Density and volume per atom for crystals of space group I-4m2

For 18 crystals of space group I-4m2, the density and volume per atom were calculated in UPET at the PET-OMAD-S level and are listed in the table.

```
crystal     density (g/cm³)  volume per atom (Å³)
TiTaNb2C4             8.947                  10.7
InAg2IN2              7.849                  17.1
GePb2                 7.746                  34.8
Hf2TiSiO8             6.845                  11.3
Ge5Sn                 5.407                  24.7
In5SbAs2P2            5.338                  28.2
LuYP2O8               5.325                  11.8
LuScP2O8              5.156                  11.0
Ga5SbAs2P2            4.998                  22.7
Al2InSb3              4.796                  30.8
AlGa2As3              4.749                  22.8
Ga5AsP4               4.413                  20.6
Al3SbAs2              3.925                  24.9
Mg5Te3Se2             3.629                  30.3
Al5SbAs2P2            3.387                  23.0
Si2C3                 3.258                   9.4
Mg5Se4S               3.071                  25.4
Si9Sn                 2.901                  21.3
```

TiTaNb2C4 has the highest density, at 8.947 g/cm³. Si9Sn has the lowest, at 2.901 g/cm³. In this set, the density does not follow the volume per atom in any clear way. The density of a crystal follows from two numbers: mean atomic mass and volume per atom. Mass in u over volume in Å³, times 1.6605, gives density in g/cm³. Down the group, the density grows steadily (Al5SbAs2P2 3.387 g/cm³, Ga5SbAs2P2 4.998 g/cm³, In5SbAs2P2 5.338 g/cm³).